All entries are calculated values: the change in volume per atom and distance to the site's neighbours of 10 point defects in crystals that contain tungsten, computed with PET-OMat-S using UPET 0.3.1.

| crystal | crystal structure | defect | change in volume (%) | mean distance to neighbours (Å) |
|---|---|---|---|---|
| TaW | Cmmm | 6.25% Mo | -0.07 | 2.80 |
| WP2 | Cmc2_1 | 6.25% C | -2.62 | 1.87 |
| WMoN2 | Pmm2 | 12.5% S | 4.89 | 2.37 |
| WSi2 | I4/mmm | Sn-doped, cell of 27 atoms | 2.57 | 2.72 |
| WB2 | P6_3/mmc | 3.12% Al | 2.60 | 1.92 |
| W3MoSi8 | Cmmm | 6.25% Ge | 0.77 | 2.66 |
| WMoO6 | Pc | 8.33% Cl | 10.23 | 2.53 |
| Al5CuW2 | Cmmm | Ni-doped, +1.6% biaxial strain in the (110) plane, cell of 32 atoms | -0.20 | 2.72 |
| WB | I4_1/amd | 25% Ta | 1.79 | 2.39 |
| CaWO4 | I4_1/a | 10% Mg | -1.94 | 2.38 |

No clear relation between distance to the site's neighbours and change in volume per atom is apparent in this table. A similar distance to the site's neighbours does not imply a similar change in volume per atom: WMoN2 with 12.5% S and CaWO4 with 10% Mg agree closely in distance to the site's neighbours (2.37 Å and 2.38 Å), yet their changes in volume per atom are 4.89 % and -1.94 %.